The table lists the elastic constant C12, density of states near the Fermi level and Young's modulus of 9 crystals of space group Pm-3m, all calculated with r2SCAN in VASP.

```
crystal  C12 (GPa)  DOS within 0.2 eV of the Fermi level (states/eV per atom)  Young's modulus (GPa)
Si           60.36                                                        0.4                     80
CdSn3S4      23.83                                                        0.1                     82
Mg3GaN       52.07                                                        0.3                    146
Sc3AlC       41.46                                                        0.1                    210
Ti3AlC       75.76                                                        0.6                    262
Nb4CN3      155.72                                                        0.5                    413
Zr3VC4      113.97                                                        0.3                    422
HfCr3N4     109.67                                                        0.2                    449
Zr3TaC4     122.47                                                        0.2                    462
```

The Young's modulus spans from 80 GPa for Si to 462 GPa for Zr3TaC4. The table shows a tendency for the elastic constant C12 to rise along with the Young's modulus. Sc3AlC and Si go against this tendency. Sc3AlC has the higher Young's modulus (210 GPa against 80 GPa), yet its elastic constant C12, 41.46 GPa, is lower than that of Si, 60.36 GPa.